Each row of the table corresponds to one of 14 crystals of space group I4/mmm that contain carbon and gives its product of resistivity and mean free path and lattice parameter a. The values were calculated with PBE using VASP.

| crystal | resistivity × mean free path (×10⁻¹⁶ Ω m²) | a (Å) |
|---|---|---|
| LaRh2B2C | 14.248 | 3.90 |
| LaC2 | 12.532 | 3.95 |
| HfTa2C3 | 9.269 | 3.20 |
| LuGa2Ni2C | 14.123 | 3.55 |
| LuNi2P2C | 11.890 | 3.66 |
| Zr2TiC3 | 37.185 | 3.26 |
| LaPt2B2C | 12.942 | 3.90 |
| Hf2TiC3 | 29.485 | 3.23 |
| Hf2TaC3 | 13.202 | 3.24 |
| ZrHf2C3 | 32.376 | 3.30 |
| Sc2BC2 | 15.577 | 3.34 |
| LuNi2B2C | 9.615 | 3.47 |
| YGa2Ni2C | 14.200 | 3.62 |
| LaNi2B2C | 12.014 | 3.79 |

In this table, the product of resistivity and mean free path and the lattice parameter a show no clear relation to each other. Of all entries, Zr2TiC3 has the largest product of resistivity and mean free path, at 37.185 ×10⁻¹⁶ Ω m², while HfTa2C3 has the smallest product of resistivity and mean free path, at 9.269 ×10⁻¹⁶ Ω m².